Below are ionisation energy and band gap for 17 films with (001) faces, as obtained from calculations with PBEsol in GPAW.

```json
[
  {"crystal": "SiO2(001)", "crystal structure": "–", "film": "9 Å, O at the surface", "ionisation energy (eV)": 7.86, "band gap (eV)": 3.963},
  {"crystal": "CaF2(001)", "crystal structure": "Pnma", "film": "10.4 Å", "ionisation energy (eV)": 7.74, "band gap (eV)": 6.614},
  {"crystal": "HfO2(001)", "crystal structure": "–", "film": "8 Å, O at the surface", "ionisation energy (eV)": 7.26, "band gap (eV)": 4.152},
  {"crystal": "LiCl(001)", "crystal structure": "rock salt", "film": "10.1 Å", "ionisation energy (eV)": 7.06, "band gap (eV)": 5.894},
  {"crystal": "NaCl(001)", "crystal structure": "rock salt", "film": "11.2 Å", "ionisation energy (eV)": 6.72, "band gap (eV)": 5.053},
  {"crystal": "In2O3(001)", "crystal structure": "C2/m", "film": "6.6 Å", "ionisation energy (eV)": 6.72, "band gap (eV)": 0.916},
  {"crystal": "BaI2(001)", "crystal structure": "Pnma", "film": "15.9 Å", "ionisation energy (eV)": 6.58, "band gap (eV)": 3.697},
  {"crystal": "ScInO3(001)", "crystal structure": "C2/m", "film": "13.1 Å", "ionisation energy (eV)": 6.51, "band gap (eV)": 2.765},
  {"crystal": "RbCl(001)", "crystal structure": "rock salt", "film": "19.6 Å", "ionisation energy (eV)": 6.05, "band gap (eV)": 4.808},
  {"crystal": "BaZrS3(001)", "crystal structure": "Pnma", "film": "6.9 Å", "ionisation energy (eV)": 6.01, "band gap (eV)": 1.605},
  {"crystal": "MgZnO2(001)", "crystal structure": "–", "film": "12 Å, Zn at the surface", "ionisation energy (eV)": 5.86, "band gap (eV)": 1.197},
  {"crystal": "Rb2CuBr2Cl2(001)", "crystal structure": "Cmce", "film": "3.6 Å", "ionisation energy (eV)": 5.57, "band gap (eV)": 0.647},
  {"crystal": "RuSe2(001)", "crystal structure": "Pa-3", "film": "8.9 Å", "ionisation energy (eV)": 4.97, "band gap (eV)": 0.599},
  {"crystal": "Ge(001)", "crystal structure": "diamond", "film": "8.5 Å, H-capped", "ionisation energy (eV)": 4.80, "band gap (eV)": 1.194},
  {"crystal": "SiGe(001)", "crystal structure": "C2/m", "film": "13.4 Å, H-capped", "ionisation energy (eV)": 4.67, "band gap (eV)": 0.872},
  {"crystal": "GeTe(001)", "crystal structure": "P4/nmm", "film": "4.4 Å", "ionisation energy (eV)": 4.37, "band gap (eV)": 0.345},
  {"crystal": "C(001)", "crystal structure": "Ia-3", "film": "4.5 Å, H-capped", "ionisation energy (eV)": 3.90, "band gap (eV)": 2.789}
]
```

The ionisation energy ranges from 3.90 eV for C(001) to 7.86 eV for SiO2(001). Where the ionisation energy is higher, the band gap is usually larger too. In2O3(001) and C(001) do not follow this tendency. In2O3(001) has the higher ionisation energy (6.72 eV against 3.90 eV), but its band gap is smaller (0.916 eV against 2.789 eV). Of the crystals listed, 3 contain germanium. Their mean ionisation energy is 4.61 eV, against 6.34 eV for the others. The ionisation energy of RbCl(001) (6.05 eV) is close to that of BaZrS3(001) (6.01 eV), while their band gaps are 4.808 eV and 1.605 eV.